# Films that contain magnesium: surface energy and work function

Calculated values of surface energy and work function are reported here for 17 films that contain magnesium. All calculations used PBE as implemented in SIESTA.

```
crystal,crystal structure,film,surface energy (J/m²),work function (eV)
MgCd3(0001),P6_3/mmc,5.1 Å,0.580,3.57
MgZrSb2(11-20),R-3m,8.1 Å,0.731,4.23
Na2MgSn(10-10),P6_3/mmc,13.0 Å,0.741,2.84
MgAl(10-10),R-3m,9.6 Å,0.792,3.30
Mg5In(10-10),P-62m,14.4 Å,0.815,2.91
Mg5Cd(010),C2/m,14.3 Å,0.854,2.81
La6MgIn(010),Cm,5.6 Å,0.908,2.08
LaMg(110),CsCl type,16.8 Å,0.910,2.49
Mg3Sc(111),Cu3Au type,5.2 Å,0.929,3.03
LaMgHg2(110),Heusler,10.5 Å,0.942,2.70
MgZn(001),C2/m,13.8 Å,0.951,3.14
MgAu(110),CsCl type,11.5 Å,1.004,3.73
Li2MgZnAg4(10-10),R-3m,6.6 Å,1.022,3.27
Mg3Au(0001),P6_3/mmc,17.1 Å,1.040,2.67
MgTiNi2Bi2(11-20),R3m,6.4 Å,1.103,3.91
Mg2PdPt(010),C2/m,4.5 Å,1.292,3.45
MgRh(110),CsCl type,11.0 Å,1.634,3.96
```

No clear relation between work function and surface energy is seen in this table. The 3 crystals that contain lanthanum have a mean work function of 2.42 eV. For the others the mean is 3.34 eV.